**Table of formation energies, crystals that contain germanium**

Calculation setup: LDA, code unnamed. The table gives formation energies for 7 crystals that contain germanium. The mean atomic mass is not a calculated result. It follows directly from the formula.

| crystal | formation energy (eV/atom) | mean atomic mass (u) |
|---|---|---|
| W5Ge3 (I4/mcm) | 0.120 | 142.14 |
| WGe2 (Pnma) | −0.056 | 109.70 |
| Mo3Ge (Pm-3n) | −0.204 | 90.12 |
| CoGe (C2/m) | −0.333 | 65.78 |
| Rh2Ge (Pnma) | −0.485 | 92.82 |
| ZrGe2 (Cmcm) | −0.713 | 78.83 |
| ZrGe (Pnma) | −0.922 | 81.93 |

Sorting by formation energy roughly sorts by mean atomic mass as well, with a higher formation energy usually meaning a higher mean atomic mass. The tendency breaks for CoGe and ZrGe. Although the formation energy of CoGe (−0.333 eV/atom) is higher than that of ZrGe (−0.922 eV/atom), the mean atomic mass of CoGe (65.78 u) is lower than that of ZrGe (81.93 u). The highest formation energy in the table belongs to W5Ge3 (0.120 eV/atom), the lowest to ZrGe (−0.922 eV/atom).